**A table of computed volume per atom and effective electron mass for crystals of space group P3m1**

The table lists 10 crystals of space group P3m1 with their volume per atom and effective electron mass. We calculated these values with WC, using SIESTA 5.4.2.

```
crystal      volume per atom (Å³)  electron mass (mₑ)
ScGaO3                       10.8                0.37
Zn8Se3S5                     20.3                0.14
Mg2Zn3CdSe6                  25.1                0.12
Cd3HgSeS3                    26.0                0.06
CuAuI2                       30.4                0.09
ZnCd3Se4                     27.3                0.07
Mg3Cd3Se5S                   26.6                0.14
Zn3HgSeS3                    21.9                0.11
NaLiS2                       19.3                0.51
CuBiNF                       17.0                0.71
```

Among these crystals, the effective electron mass is largest for CuBiNF (0.71 mₑ). It is smallest for Cd3HgSeS3 (0.06 mₑ). We observe an inverse trend between the volume per atom and the effective electron mass. Exceptions may occur. Compare Mg3Cd3Se5S with Zn3HgSeS3. The volume per atom is larger for Mg3Cd3Se5S (26.6 Å³ against 21.9 Å³). The effective electron mass is larger for Mg3Cd3Se5S (0.14 mₑ against 0.11 mₑ). The 6 crystals that contain selenium have a mean effective electron mass of 0.11 mₑ. The remaining crystals average 0.42 mₑ.